# Point defects in crystals that contain silicon: distance to the site's neighbours and change in volume per atom

The table lists the distance to the site's neighbours and change in volume per atom of 10 point defects in crystals that contain silicon, calculated with PET-OMat-S in UPET 0.3.1.

| crystal | crystal structure | defect | mean distance to neighbours (Å) | change in volume (%) |
|---|---|---|---|---|
| Si6Ge7Sn | C2 | 8.33% B | 2.15 | −3.02 |
| ZnSiN2 | Pna2_1 | B-doped, cell of 32 atoms | 1.62 | −2.36 |
| NbSiC2 | R3m | N-doped, cell of 28 atoms | 2.03 | −0.64 |
| Si3Ge | P-6m2 | 16.7% P | 2.36 | −0.21 |
| LaAu2Si2 | I4/mmm | Ag-doped, cell of 25 atoms | 2.63 | 0.00 |
| Ti3TaSi4 | Pmmm | Mg-doped, cell of 32 atoms | 2.86 | 0.32 |
| WSiGe | C2/m | Ga-doped, cell of 36 atoms | 2.71 | 0.53 |
| PdPtSi2 | Pmc2_1 | 6.25% As, +2.4% biaxial strain in the (010) plane | 2.70 | 0.55 |
| Mo5SiB2 | I4/mcm | Ga-doped, cell of 32 atoms | 2.65 | 0.61 |
| NbSiAs | P4/nmm | Zr-doped, cell of 24 atoms | 2.76 | 1.31 |

Distance to the site's neighbours and change in volume per atom mostly rise together here. One exception: Mg-doped Ti3TaSi4 has a larger distance to the site's neighbours than Ga-doped Mo5SiB2 (2.86 Å against 2.65 Å), while its change in volume per atom is smaller (0.32 % against 0.61 %). The distance to the site's neighbours ranges from 1.62 Å for B-doped ZnSiN2 to 2.86 Å for Mg-doped Ti3TaSi4.